Effective electron mass, minimum optical phonon frequency, Young's modulus and elastic constant C11 of crystals of three elements

The values in this table are calculated effective electron mass, minimum optical phonon frequency, Young's modulus and elastic constant C11 for 9 crystals of three elements, obtained with LDA as implemented in GPAW 26.7.0.

| crystal | electron mass (mₑ) | min. optical phonon at Γ (cm⁻¹) | Young's modulus (GPa) | C11 (GPa) |
|---|---|---|---|---|
| InB3N4 (P-43m) | 0.938 | 278.3 | 407.6 | 483.3 |
| TiNiGe (half-Heusler) | 0.872 | 253.6 | 243.7 | 286.4 |
| HfRhAs (half-Heusler) | 0.213 | 181.7 | 167.2 | 238.9 |
| SnSiO4 (I4_1md) | 0.301 | 147.9 | 281.4 | 456.8 |
| NaLiSe (P4/nmm) | 0.227 | 102.0 | 55.5 | 73.7 |
| KNbO2 (P6_3/mmc) | 0.634 | 76.1 | 263.5 | 348.8 |
| KSnP (P6_3mc) | 0.311 | 43.2 | 54.8 | 74.2 |
| Mg3Te2Se (P3m1) | 0.187 | 32.1 | 35.6 | 63.4 |
| Ba2SnS3 (P-3m1) | 0.332 | 28.1 | 69.5 | 87.8 |

The effective electron mass is largest for InB3N4 (0.938 mₑ) and smallest for Mg3Te2Se (0.187 mₑ). A larger effective electron mass is, as a rule, accompanied by a higher elastic constant C11. TiNiGe and SnSiO4 go against this tendency. The effective electron mass of TiNiGe is larger (0.872 mₑ against 0.301 mₑ), yet its elastic constant C11 is lower: 286.4 GPa against 456.8 GPa.